Calculated values (LDA, SIESTA) of the work function, net spin moment per atom and density of states near the Fermi level for 17 films that contain vanadium follow. The crystal structures were relaxed beforehand with PBEsol.

```
crystal          crystal structure                     film  work function (eV)  net moment per atom (μB)  DOS within 0.2 eV of the Fermi level (states/eV per atom)
Zr2VN3(010)                   Immm                    8.9 Å                2.80                      0.00                                                       0.54
Li2VMoO4(010)                 C2/m                    4.1 Å                3.24                      0.05                                                       0.34
SrCaVO4(001)                     –  13 Å, Ca at the surface                2.46                      0.10                                                       0.40
Sr2VO4(001)                      –  13 Å, Sr at the surface                1.64                      0.11                                                       0.36
BaSrVO4(001)                     –  13 Å, Ba at the surface                0.85                      0.11                                                       0.32
V2AlGa4(100)                     –   9 Å, Al at the surface                4.11                      0.13                                                       0.59
V2Ga4In(100)                     –   9 Å, In at the surface                4.07                      0.14                                                       0.67
Li4VNiO4F2(100)                  –   9 Å, Ni at the surface                4.14                      0.16                                                       0.37
TiVO4(010)                    Cmmm                    6.5 Å                5.38                      0.17                                                       0.33
HfVO4(100)                    Cmmm                    9.8 Å                6.42                      0.17                                                       0.33
VPtSi(110)            half-Heusler                    8.1 Å                4.52                      0.24                                                       0.95
VGe2(0001)                  P6_222                    6.6 Å                4.37                      0.27                                                       1.01
NbVO4(100)                 P-42_1m                    4.7 Å                5.24                      0.33                                                       0.50
HfVN2(11-20)                 P-6m2                    3.6 Å                2.72                      0.33                                                       0.60
VAl3(100)                   I4/mmm                    3.7 Å                4.22                      0.37                                                       0.85
VMnO4(100)                    Cmmm                   12.6 Å                6.60                      0.46                                                       0.52
ScVSn2(100)                 Pmn2_1                    4.2 Å                4.25                      0.67                                                       1.02
```

- The largest net spin moment per atom in the table belongs to ScVSn2(100) (0.67 μB), the smallest to Zr2VN3(010) (0.00 μB).
- Crystals with a larger net spin moment per atom mostly have a larger work function as well.
- VAl3(100) and HfVO4(100) do not fit. The net spin moment per atom is larger for VAl3(100) (0.37 μB against 0.17 μB), while the work function of VAl3(100) is smaller (4.22 eV against 6.42 eV).